We calculated the minimum optical phonon frequency, elastic constant C44 and bulk modulus of 13 crystals that contain aluminium. The calculations used PET-OMAD-S and were run in UPET 0.3.1.

```
crystal,structure,min. optical phonon at Γ (cm⁻¹),C44 (GPa),bulk modulus (GPa)
AlCN2,P6_3/mmc,198,153.0,192.52
AlB2PN2,P3m1,204,130.7,207.79
ScAl2InN4,R3m,118,109.6,220.18
Sc2AlGa,P4/mmm,61,82.9,77.55
Y3AlC,Pm-3m,102,61.9,79.33
Al6GaBAs8,P-42m,71,51.6,72.21
AlGaIn4N6,P3m1,49,50.2,144.71
Al4SbAs3,P-43m,76,44.7,62.10
GaAlSb2,R-3m,69,41.1,60.01
Al4CuAg,P4/mmm,65,36.6,84.45
AlGaHgTe4,I-4,38,24.5,28.49
Li4AlAu2Pb,R3m,45,20.1,58.18
AlGa5Bi6,P3m1,19,15.0,38.40
```

AlCN2 has the highest elastic constant C44 in the table, 153.0 GPa. AlGa5Bi6 has the lowest, 15.0 GPa. In general, a higher elastic constant C44 goes with a higher minimum optical phonon frequency. Sc2AlGa and Al4SbAs3 break the tendency. With 82.9 GPa, Sc2AlGa has a higher elastic constant C44 than Al4SbAs3, which has 44.7 GPa. Yet the minimum optical phonon frequency of Sc2AlGa, 61 cm⁻¹, is lower than that of Al4SbAs3, 76 cm⁻¹. AlGaIn4N6 and GaAlSb2 also break the trend. AlGaIn4N6 has the higher elastic constant C44 (50.2 GPa against 41.1 GPa), but its minimum optical phonon frequency is lower (49 cm⁻¹ against 69 cm⁻¹). The mean elastic constant C44 is 110.9 GPa for the 4 crystals that contain nitrogen, and 42.0 GPa for the others.

Some of these crystals exist only on paper. The calculations do not show whether all of them can be made.